Crystals of space group P-6m2 that contain iridium: bulk modulus and elastic constant C13

The data set contains 8 crystals of space group P-6m2 that contain iridium. For each, the bulk modulus and elastic constant C13 were calculated with MACE-MPA-0, using MACE 0.3.16.

```
crystal  bulk modulus (GPa)  C13 (GPa)
PtIr9                365.46        243
NiPtIr6              325.72        223
NiAgIr6              291.17        203
Au2PtIr              193.93        125
Cu6PtIr              160.68        101
Cu6RhIr              157.41         99
Mn6NiIr              151.85         44
Mn6PtIr              102.55          0
```

Every crystal occupies the same position whether the table is ordered by the elastic constant C13 or by the bulk modulus. PtIr9 shows the highest bulk modulus in the set, 365.46 GPa, while Mn6PtIr shows the lowest, 102.55 GPa.